## Values of product of resistivity and mean free path and volume per atom in crystals with the Heusler structure

The product of resistivity and mean free path and volume per atom in this table rest on calculations with PBE in GPAW 26.7.0 and cover 11 crystals with the Heusler structure.

```
crystal	resistivity × mean free path (×10⁻¹⁶ Ω m²)	volume per atom (Å³)
Al2CuRh	8.358	13.6
Ru2SiAs	9.008	13.7
Al2CuAg	7.787	15.2
LiPd2Sb	9.208	16.2
YZn2Cu	14.733	17.4
Li2AgSn	10.436	17.5
Li2CdPb	11.195	20.1
Y2ZnCu	13.413	22.0
Y2CuAu	15.185	22.4
SrCaCd2	13.163	31.1
Sr2CdHg	15.515	33.2
```

The table shows a tendency for the product of resistivity and mean free path to be larger when the volume per atom is larger. Li2CdPb runs against this trend. Its volume per atom is larger than that of YZn2Cu (20.1 Å³ against 17.4 Å³), yet its product of resistivity and mean free path is smaller (11.195 ×10⁻¹⁶ Ω m² against 14.733 ×10⁻¹⁶ Ω m²). Compare YZn2Cu and Li2AgSn. Their volumes per atom almost agree, 17.4 Å³ against 17.5 Å³, but their products of resistivity and mean free path differ clearly, 14.733 ×10⁻¹⁶ Ω m² against 10.436 ×10⁻¹⁶ Ω m².